The table lists the maximum zone-centre phonon frequency without LO shift, isotopically pure lattice thermal conductivity at 300 K and minimum optical phonon frequency of 10 crystals that contain calcium, calculated with PET-OMat-S in UPET 0.3.1.

| crystal | structure | max. phonon at Γ, no LO shift (cm⁻¹) | lattice thermal conductivity at 300 K, single isotopes (W/(m K)) | min. optical phonon at Γ (cm⁻¹) |
|---|---|---|---|---|
| CaMg2Sb2 | P-3m1 | 238.18 | 4.33 | 73.8 |
| CaClF | P4/nmm | 327.66 | 2.49 | 123.6 |
| CaMg2AsP | P3m1 | 298.32 | 4.68 | 129.8 |
| BaCaLi2Bi2 | P-3m1 | 329.17 | 2.18 | 58.3 |
| Ca2PBr | R-3m | 255.62 | 2.14 | 65.4 |
| CaMg2P2 | P-3m1 | 316.57 | 6.76 | 158.2 |
| CaF2 | fluorite | 306.12 | 6.94 | 234.9 |
| BaCaLi2Sb2 | P-3m1 | 346.59 | 2.07 | 67.8 |
| CsCaF3 | cubic perovskite | 332.62 | 2.68 | 86.2 |
| CaTi2PbO6 | Pmm2 | 765.30 | 2.68 | 75.9 |

Crystals with a higher isotopically pure lattice thermal conductivity at 300 K mostly have a higher minimum optical phonon frequency as well. CaMg2Sb2 and CaClF run against this tendency: CaMg2Sb2 has the higher isotopically pure lattice thermal conductivity at 300 K (4.33 W/(m K) against 2.49 W/(m K)), yet its minimum optical phonon frequency is lower, 73.8 cm⁻¹ against 123.6 cm⁻¹. Split by whether they contain magnesium, the crystals differ in mean isotopically pure lattice thermal conductivity at 300 K: 5.26 W/(m K) for those 3, 3.03 W/(m K) for the others.